I ran GFN1-xTB calculations in tblite for 9 crystals of space group P31m that contain carbon, and the table gives the resulting lattice parameter a, density and band gap.

| crystal | a (Å) | density (g/cm³) | band gap (eV) |
|---|---|---|---|
| Si3Ge2PbC6 | 5.636 | 5.7 | 2.23 |
| Si5PbC6 | 5.586 | 4.8 | 2.79 |
| TaNb2Si9C12 | 5.486 | 4.4 | 0.00 |
| Hf2TaSi9C12 | 5.530 | 5.2 | 0.00 |
| Zr2TaSi9C12 | 5.553 | 4.3 | 0.00 |
| TiSi5C6 | 5.483 | 3.2 | 1.08 |
| GeSiC2 | 5.559 | 4.2 | 1.24 |
| Si5SnC6 | 5.507 | 4.0 | 2.83 |
| Si5GeC6 | 5.492 | 3.4 | 2.83 |

The lattice parameter a ranged from 5.483 Å for TiSi5C6 up to 5.636 Å for Si3Ge2PbC6. There was a general tendency for a larger lattice parameter a to go with a higher density. GeSiC2 and TaNb2Si9C12 did not fit this. The lattice parameter a of GeSiC2 was larger (5.559 Å against 5.486 Å), but its density was lower, 4.2 g/cm³ against 4.4 g/cm³. A close pair in lattice parameter a was TaNb2Si9C12 and TiSi5C6, at 5.486 Å and 5.483 Å. Their density was not close at all: 4.4 g/cm³ and 3.2 g/cm³.